Computed formation energy, mean nearest-neighbour distance and Debye temperature of crystals of space group Im-3m

We consider 9 crystals of space group Im-3m. Their formation energy, mean nearest-neighbour distance and Debye temperature were computed in MACE 0.3.16 at the MACE-MPA-0 level and are listed below.

```
crystal       formation energy (eV/atom)  mean nearest-neighbour distance (Å)  elastic Debye temperature (K)
Ba4HfNb3O12                      −3.0434                               2.2541                          447.4
Mn3FeRu12                         0.1056                               2.6640                          513.2
Zn3Ni12Ge                        −0.1567                               2.5235                          405.7
Hf4Ni7Ge6                        −0.6062                               2.5321                          375.6
Ba4TiSn3O12                      −2.5473                               2.2256                          490.8
Li4MgHg3                         −0.3048                               2.8774                          184.6
Ca12Si3SnO4                      −1.5718                               2.5934                          431.5
Cs4GePb3Br12                     −1.4046                               3.1738                          137.4
Ca3Au8                           −0.4916                               2.8794                          112.5
```

An inverse trend is visible. Crystals with a larger mean nearest-neighbour distance mostly show a lower Debye temperature. Compare Mn3FeRu12 and Zn3Ni12Ge. The mean nearest-neighbour distance of Mn3FeRu12 is larger, at 2.6640 Å against 2.5235 Å. Yet its Debye temperature is higher: 513.2 K against 405.7 K.